Elastic constant C11, density, bulk modulus and volume per atom of crystals that contain indium

We calculated the elastic constant C11, density, bulk modulus and volume per atom of 12 crystals that contain indium with MACE-MPA-0, using MACE 0.3.16. The results are summarized in the table.

```
crystal       structure  C11 (GPa)  density (g/cm³)  bulk modulus (GPa)  volume per atom (Å³)
Sr2TaInO6        P4/mmm        296              6.6              147.13                  14.2
AlGaInN3           P3m1        292              5.6              155.86                  12.6
AlInO3         P6_3/mmc        272              5.6              178.88                  11.2
InCoCu         P6_3/mmc        183              9.0              122.27                  14.6
In6AsP2N3          P3m1        117              5.7               74.85                  21.2
YIn3         Cu3Au type         89              7.2               54.57                  25.1
AlInBiP             R3m         81              5.4               52.86                  29.5
In2AsP            F-43m         79              5.0               60.37                  28.1
AlGaIn2Se6        P-6m2         78              5.3               57.64                  25.2
GaIn2Sb3           P3m1         75              5.4               43.16                  34.0
In8Sb3As3P2        P3m1         74              5.2               48.15                  31.2
InSb           wurtzite         64              5.4               39.55                  36.1
```

Crystals with a larger volume per atom tend to have a lower bulk modulus. One exception is In2AsP. Its volume per atom of 28.1 Å³ is larger than the 25.1 Å³ of YIn3, but its bulk modulus, 60.37 GPa, is higher than that of YIn3, 54.57 GPa. The 3 crystals that contain antimony have a mean bulk modulus of 43.62 GPa, while the others have a mean of 100.49 GPa.

These results say nothing about whether each crystal can actually be made. Some are known only from calculations.